We calculated the outward shift of the neighbours, density of states near the Fermi level and maximum shift of a host atom of 8 selenium vacancies. The calculations used LDA and were run in CP2K.

| crystal | crystal structure | defect | mean outward shift of neighbours (Å) | DOS within 0.4 eV of the Fermi level (states/eV per atom) | max. shift of a host atom (Å) |
|---|---|---|---|---|---|
| ZrMoTe2Se2 | Pm | Se vacancy (site 2 of 2), cell of 23 atoms | -0.08 | 0.54 | 0.4 |
| Sc2ZrAs2Se2 | Pmmm | Se vacancy (next to 2 Sc and 2 Zr), cell of 27 atoms | 0.16 | 0.34 | 0.2 |
| ZrSnSe2S2 | Pm | Se vacancy (next to 2 Sn and 1 Zr), cell of 23 atoms | 0.20 | 0.18 | 0.3 |
| TiSeS | P3m1 | Se vacancy, cell of 26 atoms | 0.25 | 0.39 | 0.3 |
| TiMoSe4 | P-6m2 | Se vacancy (next to 3 Ti), cell of 23 atoms | 0.25 | 0.29 | 0.6 |
| TiSnSe4 | P-3m1 | Se vacancy (next to 3 Ti), cell of 23 atoms | 0.27 | 0.39 | 0.3 |
| TiSe2 | CdI2 type | Se vacancy, cell of 26 atoms | 0.28 | 0.41 | 0.3 |
| ZrTiSe4 | P2/m | Se vacancy (next to 2 Ti and 1 Zr), cell of 23 atoms | 0.34 | 0.34 | 0.4 |

Across these crystals, the density of states near the Fermi level says little about the maximum shift of a host atom. The Se vacancy in ZrMoTe2Se2 has the highest density of states near the Fermi level in the table, 0.54 states/eV per atom. The Se vacancy in ZrSnSe2S2 has the lowest, 0.18 states/eV per atom.